Elemental crystals: product of resistivity and mean free path and volume per atom

The product of resistivity and mean free path and volume per atom of 11 elemental crystals were obtained from PBEsol calculations run in SIESTA 5.4.2, and the results are tabulated here.

| crystal | structure | resistivity × mean free path (×10⁻¹⁶ Ω m²) | volume per atom (Å³) |
|---|---|---|---|
| Na | bcc | 13.83 | 35.833 |
| Y | fcc | 10.26 | 30.762 |
| Sb | R-3m | 86.73 | 30.472 |
| In | hcp | 7.24 | 25.763 |
| Hf | bcc | 5.29 | 21.256 |
| Li | R-3m | 9.45 | 19.736 |
| Ag | fcc | 8.36 | 16.791 |
| Pt | fcc | 3.47 | 15.018 |
| Re | fcc | 4.45 | 14.610 |
| V | bcc | 3.40 | 13.068 |
| Cu | fcc | 6.50 | 11.210 |

Crystals with a larger product of resistivity and mean free path mostly had a larger volume per atom as well. One counterexample was Cu, whose product of resistivity and mean free path of 6.50 ×10⁻¹⁶ Ω m² was larger than that of Pt, at 3.47 ×10⁻¹⁶ Ω m². Its volume per atom, 11.210 Å³, was nevertheless smaller than the 15.018 Å³ found for Pt.